Calculated minimum direct gap and mean nearest-neighbour distance of crystals of space group Fmm2

Listed below are the minimum direct gap and mean nearest-neighbour distance of 11 crystals of space group Fmm2, as calculated with rev-vdW-DF2 using VASP 6.6.1.

```
crystal    minimum direct gap (eV)  mean nearest-neighbour distance (Å)
Sc2B3N5                        1.4                               1.5568
In2B3N5                        2.5                               1.5743
Al2B3N5                        3.3                               1.5220
GaN                            1.7                               1.8556
Sr2Pb2SO3                      0.6                               2.4624
B8PN7                          2.3                               1.4867
B8SbN7                         1.3                               1.5243
BN                             4.5                               1.4491
Pb8SeS7                        1.0                               2.7205
ScB2N3                         2.1                               1.5497
B8AsN7                         2.1                               1.4974
```

The largest minimum direct gap in the table is found for BN, at 4.5 eV, and the smallest for Sr2Pb2SO3, at 0.6 eV. In general, a larger minimum direct gap is accompanied by a smaller mean nearest-neighbour distance.

This trend is not followed by In2B3N5 and B8SbN7. For In2B3N5, the minimum direct gap is 2.5 eV and the mean nearest-neighbour distance is 1.5743 Å, while for B8SbN7 they are 1.3 eV and 1.5243 Å. Thus the minimum direct gap of In2B3N5 is larger, but its mean nearest-neighbour distance is larger. The mean minimum direct gap amounts to 2.4 eV for the 8 crystals that contain boron and to 1.1 eV for all other crystals in the table.